**Point defects in crystals that contain scandium: distance to the site's neighbours and change in volume per atom**

Using SevenNet and SevenNet-0, the distance to the site's neighbours and change in volume per atom were calculated for 14 point defects in crystals that contain scandium, as listed in the table below.

| crystal | crystal structure | defect | mean distance to neighbours (Å) | change in volume (%) |
|---|---|---|---|---|
| YScN2 | P3m1 | 11.1% Zr | 2.3010 | -1.13 |
| ScNi2 | cubic Laves | Ta-doped, cell of 24 atoms | 2.8447 | -0.85 |
| ScFeBi2O6 | R3 | Mn-doped, cell of 40 atoms | 2.0781 | 0.10 |
| ScTlS2 | P6_3/mmc | As-doped, cell of 32 atoms | 2.7558 | 0.23 |
| YSc5N6 | P-3m1 | Cd-doped, cell of 36 atoms | 2.3940 | 0.61 |
| ScInN2 | R-3m | C-doped, cell of 28 atoms | 2.3079 | 0.75 |
| ScAlO3 | Pnma | 12.5% Hf | 2.2607 | 0.88 |
| LiSc2Pt | Heusler | Y-doped, cell of 32 atoms | 2.9566 | 1.69 |
| ScTaO4 | P2/c | Hf-doped, cell of 24 atoms | 2.0997 | 1.96 |
| ScInSi2O7 | C2 | 14.3% N | 1.6948 | 1.97 |
| Sc2TiAgN4 | P-6m2 | 25% C | 2.2152 | 2.19 |
| YScSi2O7 | C2 | 14.3% N | 1.7145 | 2.51 |
| Na2LiSc3S6 | P2/m | Sb-doped, cell of 24 atoms | 2.7959 | 3.36 |
| Y2ScInN4 | Cm | 25% Ba | 2.6261 | 5.24 |

No clear link between the change in volume per atom and the distance to the site's neighbours shows up in these results. Y2ScInN4 with 25% Ba has the largest change in volume per atom in the table, at 5.24 %, and YScN2 with 11.1% Zr the smallest, at -1.13 %. On average, the change in volume per atom comes to 2.65 % for the 3 crystals that contain indium and to 1.05 % for the remaining ones.